**Values of maximum atomic spin moment and mean nearest-neighbour distance obtained for crystals of space group R-3m that contain iron**

For 11 crystals of space group R-3m that contain iron, the maximum atomic spin moment and mean nearest-neighbour distance were calculated with PBEsol using the unnamed code, and the results are given in the following table.

```json
[
  {"crystal": "LiFeO2", "max. spin moment of an atom (μB)": 0.87, "mean nearest-neighbour distance (Å)": 1.9587},
  {"crystal": "FeCoNi6", "max. spin moment of an atom (μB)": 2.77, "mean nearest-neighbour distance (Å)": 2.3920},
  {"crystal": "Fe6CoPt", "max. spin moment of an atom (μB)": 2.74, "mean nearest-neighbour distance (Å)": 2.4142},
  {"crystal": "Th2Fe17", "max. spin moment of an atom (μB)": 2.28, "mean nearest-neighbour distance (Å)": 2.4369},
  {"crystal": "FeCo6", "max. spin moment of an atom (μB)": 2.25, "mean nearest-neighbour distance (Å)": 2.4453},
  {"crystal": "AlGaFe3", "max. spin moment of an atom (μB)": 1.86, "mean nearest-neighbour distance (Å)": 2.4744},
  {"crystal": "Fe2Ni2Pt", "max. spin moment of an atom (μB)": 2.69, "mean nearest-neighbour distance (Å)": 2.4798},
  {"crystal": "AlFe2Sn", "max. spin moment of an atom (μB)": 0.29, "mean nearest-neighbour distance (Å)": 2.4856},
  {"crystal": "GdFe3", "max. spin moment of an atom (μB)": 6.82, "mean nearest-neighbour distance (Å)": 2.5257},
  {"crystal": "Nb6Fe7", "max. spin moment of an atom (μB)": 1.24, "mean nearest-neighbour distance (Å)": 2.5302},
  {"crystal": "FeCo2Au4", "max. spin moment of an atom (μB)": 2.85, "mean nearest-neighbour distance (Å)": 2.6733}
]
```

No clear relation between the mean nearest-neighbour distance and the maximum atomic spin moment was apparent in this table. The largest mean nearest-neighbour distance in the table was that of FeCo2Au4 (2.6733 Å), and the smallest was that of LiFeO2 (1.9587 Å). Although their mean nearest-neighbour distance was almost identical, 2.5257 Å for GdFe3 and 2.5302 Å for Nb6Fe7, the two differed clearly in maximum atomic spin moment, with 6.82 μB against 1.24 μB.